For 11 crystals that contain phosphorus, the table gives the Fermi velocities. These are calculated values, obtained with PBEsol in Elk 10.4.9. The geometries used here come from an earlier relaxation with r2SCAN, not with the method that produced the tabulated values. The mean atomic mass column is derived from the formula and is not a computed property.

| crystal | mean atomic mass (u) | mean Fermi velocity (×10⁵ m/s) |
|---|---|---|
| WP (NiAs type) | 107.4 | 6.883 |
| WP (WC type) | 107.4 | 6.684 |
| BP (rock salt) | 20.9 | 10.992 |
| InBSbP (P3m1) | 69.6 | 7.189 |
| ZnHgP (half-Heusler) | 99.0 | 6.911 |
| BP (NiAs type) | 20.9 | 10.566 |
| Ga2PN (P-3m1) | 46.1 | 8.924 |
| AlP (R-3m) | 29.0 | 14.154 |
| Al2PN (P-3m1) | 24.7 | 10.025 |
| BP (WC type) | 20.9 | 14.469 |
| B2PN (P-3m1) | 16.7 | 9.818 |

The Fermi velocity mostly runs against the mean atomic mass. Crystals whose mean atomic mass is higher generally show a lower Fermi velocity. The trend does not hold for AlP compared with B2PN. Although AlP has the higher mean atomic mass, 29.0 u against 16.7 u, its Fermi velocity of 14.154 ×10⁵ m/s is higher than the 9.818 ×10⁵ m/s of B2PN.